The minimum direct gaps of 9 crystals of four elements were computed in VASP at the PBE0 level and are listed here. All calculations use structures previously relaxed with r2SCAN. The mean atomic mass is not a calculated result but follows from the formula.

\begin{tabular}{lrrr}
\hline
crystal & structure & mean atomic mass (u) & minimum direct gap (eV) \\
\hline
NaAsCO & R3m & 31 & 4.58 \\
BaCaTi2O6 & Fm-3m & 37 & 3.99 \\
Sr2TiSnO6 & I4/m & 44 & 5.36 \\
GaInCu2O4 & P2/m & 47 & 2.82 \\
GaCuW2O8 & C2/c & 52 & 2.62 \\
Ba2TiPbO6 & Pmm2 & 63 & 2.55 \\
Ag6AsPS8 & Pm & 63 & 2.54 \\
Cu2HgGeS4 & I-42m & 66 & 1.77 \\
BaSrHgP2 & Cmc2\_1 & 97 & 1.61 \\
\hline
\end{tabular}

The largest minimum direct gap in the table belongs to Sr2TiSnO6, at 5.36 eV, and the smallest to BaSrHgP2, at 1.61 eV. In most pairs, the crystal with the larger minimum direct gap has the lower mean atomic mass. Compare Sr2TiSnO6 with NaAsCO: the minimum direct gap is 5.36 eV against 4.58 eV, while the mean atomic mass is 44 u against 31 u, so Sr2TiSnO6 has the higher mean atomic mass despite the larger minimum direct gap. A mean minimum direct gap of 3.65 eV holds for the 6 crystals that contain oxygen. The remaining ones average 1.97 eV.